For 10 crystals of four elements, the table gives band gap, volume per atom and effective hole mass as calculated with PBEsol+U in the unnamed code.

```
crystal	structure	band gap (eV)	volume per atom (Å³)	hole mass (mₑ)
AlGaCu2Te4	I-4	1.0	27.00	0.2
BaSrHf2O6	Cmmm	3.6	14.02	1.2
HfTiPb2O6	P4mm	2.4	13.39	0.5
TiSnPb2O6	Fm-3m	2.6	12.79	0.5
MgGeSn2O6	R3	1.9	12.25	1.9
AlInCdO4	R3m	1.0	12.22	2.6
RbLuTi2O6	Amm2	2.6	11.92	1.4
KLuTi2O6	Amm2	2.6	11.68	1.4
NaLuTi2O6	Amm2	2.7	11.46	1.5
MgTi2GeO6	R3	1.8	10.95	4.0
```

Across this table, band gap and effective hole mass are not clearly related.